# Mean nearest-neighbour distance and density for crystals of space group Imma that contain ruthenium

For 9 crystals of space group Imma that contain ruthenium, the table lists mean nearest-neighbour distance and density as calculated at the PET-OMat-S level in UPET.

```
crystal	mean nearest-neighbour distance (Å)	density (g/cm³)
TaRu	2.6898	14.49
CeFeRu	2.6582	9.67
RuW	2.6289	15.38
TiRu	2.6140	8.37
CeCrRu	2.6037	9.42
MnRu	2.5710	9.69
VRu	2.5456	9.31
RuPbO3	2.1205	9.39
Co2RuO4	1.9637	6.48
```

Of all entries, TaRu shows the largest mean nearest-neighbour distance (2.6898 Å) and Co2RuO4 the smallest (1.9637 Å). As a rule, a higher density goes with a larger mean nearest-neighbour distance in this table, with some exceptions. The tendency does not hold for MnRu and TiRu. Although MnRu has the higher density, 9.69 g/cm³ compared with 8.37 g/cm³, its mean nearest-neighbour distance of 2.5710 Å is smaller than the 2.6140 Å of TiRu.